Films that contain aluminium: calculated electron affinity, band gap and ionisation energy

Calculations with PBE0@PBE in GPAW give the electron affinity, band gap and ionisation energy listed below for 10 films that contain aluminium. Before these calculations, the structures were relaxed with r2SCAN.

| crystal | crystal structure | film | electron affinity (eV) | band gap (eV) | ionisation energy (eV) |
|---|---|---|---|---|---|
| Al2InP3(11-20) | P3m1 | 6.0 Å | 4.35 | 2.010 | 6.359 |
| Al4As3P(010) | Cm | 6.0 Å | 3.86 | 2.487 | 6.343 |
| Al2SbP(11-20) | R3m | 8.3 Å | 3.60 | 2.205 | 5.810 |
| Ga3AlN4(010) | Cm | 4.7 Å | 3.33 | 3.389 | 6.716 |
| Al2GaInN4(010) | Cm | 6.5 Å | 3.29 | 3.425 | 6.716 |
| Ga3AlAs4(11-20) | P3m1 | 8.0 Å | 3.22 | 2.763 | 5.987 |
| Al2BAsP2(100) | Imm2 | 3.7 Å | 3.17 | 3.397 | 6.566 |
| InAlSb2(11-20) | P3m1 | 4.5 Å | 3.16 | 2.729 | 5.893 |
| Al2O3(11-20) | R3m | 10.6 Å | 2.46 | 5.932 | 8.393 |
| Li5AlO4(010) | Pmmn | 12.8 Å | 1.12 | 5.386 | 6.506 |

The band gap broadly runs against the electron affinity: where the electron affinity is larger, the band gap is mostly smaller. One exception concerns Al2GaInN4(010) and InAlSb2(11-20). The electron affinity is larger for Al2GaInN4(010) (3.29 eV) than for InAlSb2(11-20) (3.16 eV), while the band gap of Al2GaInN4(010), at 3.425 eV, is larger than that of InAlSb2(11-20), at 2.729 eV. The 4 crystals that contain phosphorus have a mean band gap of 2.525 eV, while the others have a mean of 3.937 eV.